Here are the elastic constant C44, density and shear modulus for 11 crystals that contain nitrogen. All values were calculated with PET-MAD-S 1.6, using UPET 0.3.1.

| crystal | structure | C44 (GPa) | density (g/cm³) | shear modulus (GPa) |
|---|---|---|---|---|
| HfTiN2 | P4/nmm | 102.80 | 9.826 | 139 |
| Sn3N4 | I-43d | 77.03 | 6.521 | 45 |
| InBAsN | R3m | 31.58 | 6.003 | 58 |
| YSc4N5 | I4/m | 153.32 | 4.692 | 151 |
| B5As2P2N | R3m | 128.08 | 4.092 | 106 |
| Sc2GaN3 | P3m1 | 74.14 | 4.186 | 41 |
| In6PN5 | P3m1 | 38.83 | 6.445 | 44 |
| Sc2AlGa3N6 | P3m1 | 115.57 | 5.783 | 138 |
| TaW3CN3 | P3m1 | 111.16 | 15.661 | 143 |
| CsZrCuN2 | P-4m2 | 7.39 | 5.268 | 26 |
| Al3PN2 | P3m1 | 70.70 | 2.940 | 76 |

Comparing the density with the shear modulus, there is no clear relation between them for this set of crystals.